## Table of density and mean nearest-neighbour distance for crystals that contain sulfur

For 10 crystals that contain sulfur, the density and mean nearest-neighbour distance were calculated with revPBE, using the unnamed plane-wave code, and the results are collected in the table. Unlike the other columns, the mean atomic mass needs no calculation. It is fixed by the chemical formula.

```
crystal     structure  density (g/cm³)  mean nearest-neighbour distance (Å)  mean atomic mass (u)
WMoS6          P4/mmm              3.8                               2.3479                    59
Zr3HfS8         P-4m2              4.6                               2.5586                    59
KLaHf2S6       P4/mmm              4.8                               2.6902                    73
Ba2PbBiS6        C2/m              5.0                               2.8162                    88
K4Cd2CS2       P4/mmm              2.8                               2.9345                    51
Sn2SeS          Fd-3m              5.4                               2.9797                    87
Sn2SeS           R-3m              5.4                               2.9797                    87
Sn2SeS           Imma              5.4                               2.9803                    87
Sn2SeS         P4/mmm              5.3                               3.0022                    87
SnPb3Se2S2       Pmmm              6.9                               3.0513                   120
```

In most pairs of crystals, the one with the larger mean nearest-neighbour distance also has the higher density. The tendency does not hold for K4Cd2CS2 compared with Zr3HfS8. With 2.9345 Å its mean nearest-neighbour distance is larger than the 2.5586 Å of Zr3HfS8, while its density of 2.8 g/cm³ is lower than 4.6 g/cm³.

revPBE usually gives volumes slightly larger than measured, and so densities slightly too low.